Band gaps of crystals of three elements

Calculated band gaps for 15 crystals of three elements (r2SCAN+D4, the unnamed code). All crystal structures had first been relaxed with r2SCAN. The column of mean atomic mass was worked out from the formulae, not calculated.

```
crystal          band gap (eV)  mean atomic mass (u)
HgZnTe2 (R3m)              0.4                 130.3
In7Sb4As3 (Cm)             0.0                 108.3
AlIn5As6 (Cm)              0.4                  87.6
Ga7Sb4As3 (Cm)             0.2                  85.7
Cd2SO (P4/mmm)             0.6                  68.2
GaInS3 (C2/m)              0.7                  56.1
Al4GaAs5 (Cm)              1.8                  55.2
GaInO3 (C2/m)              2.2                  46.5
MgZn4S5 (Imm2)             2.9                  44.6
CaSb2O6 (P-31m)            3.7                  42.2
ZnCuO2 (P3m1)              0.0                  40.2
Mg4Zn3O7 (R-3m)            2.7                  29.0
MgSiP2 (I-42d)             1.6                  28.6
K2SiF6 (Fm-3m)             8.6                  24.5
NaMgF3 (Pnma)              8.0                  20.9
```

On the whole, crystals with a higher mean atomic mass have a smaller band gap, though not without exception. The trend fails for GaInS3 and ZnCuO2. Although the mean atomic mass of GaInS3 is higher (56.1 u, against 40.2 u), its band gap is larger, at 0.7 eV against 0.0 eV.